Below are 14 films that contain cobalt. For each, work function and maximum atomic spin moment were calculated with PBEsol, using VASP 6.6.1.

<table>
<tr><th>crystal</th><th>crystal structure</th><th>film</th><th>work function (eV)</th><th>max. spin moment of an atom (μB)</th></tr>
<tr><td>Co2B(101)</td><td>I4/mcm</td><td>4.8 Å</td><td>4.9</td><td>1.15</td></tr>
<tr><td>AlGaCo(001)</td><td>–</td><td>8 Å, Ga at the surface</td><td>4.1</td><td>0.91</td></tr>
<tr><td>Ba2CoAg2Se2O2(100)</td><td>I4/mmm</td><td>8.1 Å</td><td>3.8</td><td>2.21</td></tr>
<tr><td>Fe2Co5(110)</td><td>–</td><td>9 Å, Fe at the surface</td><td>4.1</td><td>2.85</td></tr>
<tr><td>CoNiCu(110)</td><td>Imm2</td><td>10.1 Å</td><td>5.1</td><td>1.75</td></tr>
<tr><td>CoPd(11-20)</td><td>R-3m</td><td>7.9 Å</td><td>4.7</td><td>2.01</td></tr>
<tr><td>CoRh(001)</td><td>C2/m</td><td>17.3 Å</td><td>4.8</td><td>1.86</td></tr>
<tr><td>CoNi2Pd2(110)</td><td>I4mm</td><td>5.6 Å</td><td>5.0</td><td>1.98</td></tr>
<tr><td>MnCoP(010)</td><td>Pnma</td><td>6.8 Å</td><td>4.6</td><td>3.17</td></tr>
<tr><td>Co3Pd2Ir(100)</td><td>–</td><td>8 Å, Ir at the surface</td><td>4.8</td><td>1.97</td></tr>
<tr><td>CoCuPt2(110)</td><td>Pmmm</td><td>6.5 Å</td><td>5.3</td><td>2.01</td></tr>
<tr><td>CoCu(001)</td><td>–</td><td>7 Å, Co at the surface</td><td>4.9</td><td>1.85</td></tr>
<tr><td>FeCo2Pt3(110)</td><td>P4/mmm</td><td>7.5 Å</td><td>5.1</td><td>3.07</td></tr>
<tr><td>CoIr2(001)</td><td>C2/c</td><td>10.8 Å</td><td>5.5</td><td>1.45</td></tr>
</table>

No clear link between the work function and the maximum atomic spin moment appears here.